This page gives calculated band gap and effective electron mass for 7 crystals of space group F-43m. The calculations were done in Quantum ESPRESSO at the PBEsol+U level. We relaxed the structures with PBEsol first and then ran the calculations on them. The mean atomic mass column is taken from the formula rather than from the calculations.

| crystal | mean atomic mass (u) | band gap (eV) | electron mass (mₑ) |
|---|---|---|---|
| TiSiO4 | 23.32 | 4.32 | 3.87 |
| Mg4SiGeO8 | 23.28 | 3.91 | 0.36 |
| Mg4SiSnO8 | 26.57 | 3.14 | 0.33 |
| SnSiO4 | 35.13 | 2.97 | 0.48 |
| Mg4SiPbO8 | 32.89 | 1.72 | 0.24 |
| BaSrVGaO6 | 44.16 | 1.53 | 1.62 |
| ZnCdRh4O8 | 51.24 | 0.70 | 0.83 |

- The effective electron mass ranges from 0.24 mₑ for Mg4SiPbO8 up to 3.87 mₑ for TiSiO4.
- Sorting by effective electron mass does not bring the mean atomic mass into any recognisable order.
- In the series Mg4SiGeO8 0.36 mₑ, Mg4SiSnO8 0.33 mₑ, Mg4SiPbO8 0.24 mₑ, only one element changes, moving down a group, and the effective electron mass goes down every time.